For 14 crystals of three elements, the minimum direct gaps were calculated with WC in Quantum ESPRESSO and collected in the table below. Relaxed structures were taken from prior PBE calculations. No calculation was needed for the mean atomic mass, which followed from the formula.

| crystal | structure | minimum direct gap (eV) | mean atomic mass (u) |
|---|---|---|---|
| YTaO4 | Cmmm | 2.67 | 56 |
| AlGa3O6 | R3 | 3.08 | 33 |
| ZrHf3O8 | Pmm2 | 4.49 | 63 |
| BaSnO3 | cubic perovskite | 0.72 | 61 |
| ScBi3O6 | R3 | 2.30 | 77 |
| Li2V4O11 | C2/m | 1.47 | 23 |
| WSnO5 | I4mm | 2.05 | 55 |
| SrSnO3 | cubic perovskite | 1.60 | 51 |
| RbAsF6 | R-3 | 5.22 | 34 |
| Mg2TeS | P3m1 | 1.39 | 52 |
| Zn5TeSe4 | I-4m2 | 0.75 | 77 |
| LuGa3O6 | R3 | 2.76 | 48 |
| ZrHfO4 | Pmmn | 4.16 | 56 |
| V2Tl4O7 | P-3m1 | 2.61 | 79 |

Of all entries, RbAsF6 had the largest minimum direct gap, at 5.22 eV, and BaSnO3 the smallest, at 0.72 eV. No clear connection between the mean atomic mass and the minimum direct gap appeared in these data. The mean minimum direct gap was 1.46 eV for the 3 crystals that contain tin and 2.81 eV for the rest. WSnO5 and ZrHfO4 showed that a similar mean atomic mass (55 u against 56 u) need not mean a similar minimum direct gap: they had 2.05 eV and 4.16 eV.